For 8 crystals that contain sodium, the effective electron mass and minimum direct gap were calculated with PBEsol, using GPAW. The results are collected in the table that follows. The atomic positions and cell shapes come from a prior relaxation at the PBE level. The mean atomic mass is included for reference. It depends only on the formula and not on any calculation.

| crystal | structure | electron mass (mₑ) | minimum direct gap (eV) | mean atomic mass (u) |
|---|---|---|---|---|
| K2Na3Ag3Se4 | Cm | 0.2 | 0.90 | 66 |
| Cs2NaYCl6 | Fm-3m | 1.6 | 5.01 | 59 |
| NaLi2ZrCuSe4 | P-42m | 0.8 | 2.28 | 56 |
| NaLiTaNbO6 | R3 | 1.4 | 3.19 | 40 |
| NaLiSe | half-Heusler | 0.3 | 2.39 | 36 |
| NaLiNb2O6 | R3 | 1.5 | 3.21 | 31 |
| NaLiAs2F12 | R-3m | 1.1 | 4.62 | 25 |
| NaTeH6O6F | R3 | 0.7 | 3.72 | 18 |

Broadly speaking, minimum direct gap and effective electron mass increase together in this table. The trend fails for NaLiAs2F12 against NaLiNb2O6: NaLiAs2F12 leads in minimum direct gap (4.62 eV against 3.21 eV), but its effective electron mass is smaller (1.1 mₑ against 1.5 mₑ). Also at odds with the trend are NaTeH6O6F and NaLiTaNbO6. The minimum direct gap of NaTeH6O6F, 3.72 eV, is larger than that of NaLiTaNbO6, 3.19 eV, whereas the effective electron mass of NaTeH6O6F, 0.7 mₑ, is smaller than the 1.4 mₑ found for NaLiTaNbO6. The 3 crystals that contain selenium have a mean effective electron mass of 0.4 mₑ, the others one of 1.3 mₑ. The effective electron mass ranges from 0.2 mₑ for K2Na3Ag3Se4 to 1.6 mₑ for Cs2NaYCl6.